For 16 bismuth-doped crystals that contain tin I ran PBEsol calculations in the unnamed code. The table gives the resulting change in volume per atom and substitution energy.

<table>
<tr><th>crystal</th><th>crystal structure</th><th>defect</th><th>change in volume (%)</th><th>substitution energy (eV)</th></tr>
<tr><td>In3Au2Sn</td><td>R3m</td><td>Bi-doped, cell of 24 atoms</td><td>1.065</td><td>0.4</td></tr>
<tr><td>CuAgHgSnS4</td><td>I-4</td><td>Bi-doped, cell of 32 atoms</td><td>1.361</td><td>1.2</td></tr>
<tr><td>Ge2Sn3</td><td>R-3m</td><td>Bi-doped, cell of 30 atoms</td><td>2.298</td><td>0.2</td></tr>
<tr><td>Mg2SnSe3</td><td>Immm</td><td>Bi-doped, cell of 30 atoms</td><td>0.560</td><td>1.2</td></tr>
<tr><td>SiSnSe2S2</td><td>C2</td><td>Bi-doped, +3% biaxial strain in the (001) plane, cell of 30 atoms</td><td>1.858</td><td>2.3</td></tr>
<tr><td>Ge3Sn</td><td>P3m1</td><td>Bi-doped, cell of 36 atoms</td><td>2.217</td><td>0.9</td></tr>
<tr><td>FeAg2SnS4</td><td>Fmm2</td><td>Bi-doped, cell of 32 atoms</td><td>1.354</td><td>0.6</td></tr>
<tr><td>Si3Sn</td><td>P2_1/m</td><td>Bi-doped, cell of 32 atoms</td><td>0.697</td><td>0.8</td></tr>
<tr><td>Na3Sn</td><td>I4/mmm</td><td>Bi-doped, cell of 32 atoms</td><td>0.293</td><td>-0.7</td></tr>
<tr><td>RhSn2</td><td>I4/mcm</td><td>Bi-doped, cell of 24 atoms</td><td>1.032</td><td>0.6</td></tr>
<tr><td>Ti2Sn</td><td>P6_3/mmc</td><td>Bi-doped, cell of 36 atoms</td><td>0.497</td><td>0.9</td></tr>
<tr><td>ZnCuAgSnSe4</td><td>I-4</td><td>Bi-doped, cell of 32 atoms</td><td>1.083</td><td>0.9</td></tr>
<tr><td>Si2Ge3Sn</td><td>P3m1</td><td>Bi-doped, cell of 24 atoms</td><td>1.295</td><td>0.9</td></tr>
<tr><td>MgAu2Sn2Pb</td><td>R3m</td><td>Bi-doped, cell of 24 atoms</td><td>-0.109</td><td>0.0</td></tr>
<tr><td>CdCu2SnSe4</td><td>I-42m</td><td>Bi-doped, cell of 32 atoms</td><td>1.218</td><td>1.0</td></tr>
<tr><td>BaAu2SnS4</td><td>C222_1</td><td>Bi-doped, cell of 32 atoms</td><td>0.104</td><td>1.1</td></tr>
</table>

Bi-doped Ge2Sn3 has the largest change in volume per atom in the table, 2.298 %. Bi-doped MgAu2Sn2Pb has the smallest, -0.109 %. In this table the change in volume per atom does not follow the substitution energy in any clear way. The 3 crystals that contain germanium have a mean change in volume per atom of 1.937 %. The others average 0.847 %. The energies assume neutral defects. Atoms added or removed come from or go to the pure elements.